Volume per atom and density of crystals that contain tungsten

Using CP2K with optB88-vdW, I calculated the volume per atom and density of 13 crystals that contain tungsten, as listed below. The mean atomic mass did not need a calculation and simply followed from the chemical formula.

| crystal | structure | mean atomic mass (u) | volume per atom (Å³) | density (g/cm³) |
|---|---|---|---|---|
| Ta2W3Mo | Cmm2 | 168 | 16.7 | 16.752 |
| CoIrRuW | Pmmm | 134 | 13.6 | 16.329 |
| TiVW2C2 | Pm | 82 | 12.2 | 11.159 |
| WO2 | rutile | 72 | 11.1 | 10.750 |
| Zr3NbW2N6 | Cm | 68 | 11.6 | 9.754 |
| Ti2WMoCN | Imm2 | 67 | 12.7 | 8.773 |
| TaWTe2Se2 | P-6m2 | 130 | 24.9 | 8.635 |
| WSe2 | Pmn2_1 | 114 | 21.9 | 8.628 |
| WMoSi3Ge | Pm | 73 | 14.3 | 8.423 |
| WMoTe2Se2 | P3m1 | 115 | 24.3 | 7.904 |
| NbWS4 | Pmma | 67 | 19.2 | 5.851 |
| TiW2MoS8 | P3m1 | 64 | 18.5 | 5.749 |
| WMoS6 | P4/mmm | 59 | 25.7 | 3.820 |

In terms of density, Ta2W3Mo was at the top with 16.752 g/cm³ and WMoS6 at the bottom with 3.820 g/cm³. There was a general tendency for a higher density to go with a smaller volume per atom. Ta2W3Mo and Zr3NbW2N6 did not fit this. The density of Ta2W3Mo was higher (16.752 g/cm³ against 9.754 g/cm³), but its volume per atom was larger, 16.7 Å³ against 11.6 Å³. Ta2W3Mo came out denser than Zr3NbW2N6 even though it had the larger volume per atom. This was because its atoms were heavier on average, 168 u against 68 u, and density is the mean atomic mass divided by the volume per atom. The comparison of TaWTe2Se2 with TiW2MoS8 was one more case that did not follow the trend. The density was higher for TaWTe2Se2, at 8.635 g/cm³ compared with 5.749 g/cm³ for TiW2MoS8, yet the volume per atom of TaWTe2Se2 was larger, at 24.9 Å³ compared with 18.5 Å³. Density is the mean atomic mass over the volume per atom. For TaWTe2Se2 the mean mass was 130 u, against 64 u for TiW2MoS8, which was enough to make TaWTe2Se2 the denser crystal even with its larger volume per atom. With almost equal density, 8.773 g/cm³ for Ti2WMoCN and 8.628 g/cm³ for WSe2, the two still differed clearly in volume per atom, 12.7 Å³ against 21.9 Å³.

These results said nothing about whether each crystal can actually be made. Some of them exist only on paper.